The elastic constant C13, elastic constant C44 and minimum optical phonon frequency shown here for 9 crystals that contain arsenic were obtained by calculation, with r2SCAN as the method and the unnamed code as the program. The mean atomic mass in the table is taken from the formula rather than from the calculations.

```
crystal	mean atomic mass (u)	C13 (GPa)	C44 (GPa)	min. optical phonon at Γ (cm⁻¹)
CsBa2AsBr2 (P-6m2)	107.0	12	11.66	33
AlGa2AsP2 (P3m1)	50.5	39	46.17	69
Al3Ga3SbAs5 (P3m1)	65.5	33	38.52	39
In6AsN5 (P31m)	69.5	77	42.06	74
Ca4BiAsO (I4mm)	65.7	25	34.35	76
Rb3As5O9 (P31m)	45.6	8	4.00	-40
Al5Sb4As (I-4)	69.7	43	44.05	88
In3AsP2 (P3m1)	80.2	36	28.34	45
Al5GaAs3N3 (P3m1)	39.3	71	51.59	50
```

The highest elastic constant C13 in the table belongs to In6AsN5, at 77 GPa, and the lowest to Rb3As5O9, at 8 GPa. As a rule, though not a strict one, the crystals with a higher elastic constant C44 are also those with a higher elastic constant C13. One exception is AlGa2AsP2 compared with In6AsN5. Although the elastic constant C44 of AlGa2AsP2 is higher, at 46.17 GPa against 42.06 GPa, its elastic constant C13 of 39 GPa is lower than the 77 GPa of In6AsN5.

One point about the table: negative values are the usual way of writing imaginary frequencies, and their presence means the structure is not stable in this form. A calculation of this kind does not establish that each crystal can be made, and some of these are known only on paper.